Surface energy, maximum atomic spin moment, mean nearest-neighbour distance and work function for films with (11-20) faces

The table lists the surface energy, maximum atomic spin moment, mean nearest-neighbour distance and work function of 6 films with (11-20) faces, calculated with PBEsol in Quantum ESPRESSO.

| crystal | crystal structure | film | surface energy (J/m²) | max. spin moment of an atom (μB) | mean nearest-neighbour distance (Å) | work function (eV) |
|---|---|---|---|---|---|---|
| CoNi(11-20) | WC type | 6.1 Å | 2.92 | 1.96 | 2.369 | 4.569 |
| CoAg(11-20) | WC type | 6.7 Å | 1.29 | 1.82 | 2.441 | 4.400 |
| NiPd(11-20) | R-3m | 8.0 Å | 2.09 | 0.96 | 2.488 | 4.781 |
| FePt(11-20) | R-3m | 8.1 Å | 2.32 | 3.07 | 2.562 | 4.858 |
| CrPtTe2(11-20) | P-3m1 | 4.2 Å | 0.35 | 2.83 | 2.649 | 4.487 |
| CrTe(11-20) | NiAs type | 8.1 Å | 0.66 | 3.51 | 2.714 | 4.301 |

- The largest mean nearest-neighbour distance belongs to CrTe(11-20), at 2.714 Å. The smallest mean nearest-neighbour distance belongs to CoNi(11-20), at 2.369 Å.
- Where the surface energy is higher, the mean nearest-neighbour distance is usually smaller.
- FePt(11-20) runs against this: its surface energy is higher than that of CoAg(11-20) (2.32 J/m² against 1.29 J/m²), yet its mean nearest-neighbour distance is larger (2.562 Å against 2.441 Å).